### Films that contain selenium: band gap, ionisation energy and electron affinity

Calculated band gap, ionisation energy and electron affinity are tabulated for 16 films that contain selenium. Calculations were done with HSE06@PBE in GPAW 26.7.0. Prior to these calculations, all structures had been relaxed with PBE.

| crystal | crystal structure | film | band gap (eV) | ionisation energy (eV) | electron affinity (eV) |
|---|---|---|---|---|---|
| ZrHfSeO3(010) | – | 10 Å, Se at the surface | 3.097 | 6.978 | 3.881 |
| SnSe2(110) | I-42d | 13.4 Å | 2.061 | 6.793 | 4.731 |
| ZnCd2SeS2(11-20) | P3m1 | 4.1 Å | 3.081 | 6.650 | 3.569 |
| Li3PSe2S2(100) | P-42_1m | 15.4 Å | 2.842 | 6.564 | 3.722 |
| ZnSe(11-20) | wurtzite | 8.1 Å | 2.994 | 6.555 | 3.561 |
| Cd3SeS2(11-20) | P3m1 | 6.4 Å | 2.458 | 6.449 | 3.991 |
| Mg6Te2SeS3(10-10) | P31m | 19.2 Å | 3.143 | 6.397 | 3.254 |
| ZnCdSe2(11-20) | R3m | 12.6 Å | 2.103 | 6.291 | 4.188 |
| CdSe(110) | zinc blende | 11.0 Å | 1.911 | 6.238 | 4.328 |
| Cd4Te3Se(010) | Cm | 6.9 Å | 2.322 | 5.996 | 3.674 |
| Bi2Se3(100) | Pnma | 11.7 Å | 1.551 | 5.744 | 4.193 |
| BiSbSe3(100) | Pnma | 5.8 Å | 1.454 | 5.729 | 4.275 |
| Te5Se(100) | C2 | 17.5 Å | 0.711 | 5.276 | 4.565 |
| LiSbSe2(010) | Cm | 8.6 Å | 0.821 | 5.225 | 4.404 |
| Pb6Se5S(010) | C2/m | 19.7 Å | 0.732 | 4.844 | 4.112 |
| KNaSe(001) | Pnma | 8.8 Å | 2.571 | 3.981 | 1.410 |

A larger electron affinity mostly goes with a smaller band gap here. Compare SnSe2(110) (electron affinity 4.731 eV, band gap 2.061 eV) with Pb6Se5S(010) (electron affinity 4.112 eV, band gap 0.732 eV). SnSe2(110) has the larger electron affinity, yet the larger band gap. Another exception is given by ZrHfSeO3(010) and KNaSe(001). The electron affinity of ZrHfSeO3(010) is larger, at 3.881 eV against 1.410 eV, but its band gap of 3.097 eV is larger than that of KNaSe(001), which is 2.571 eV.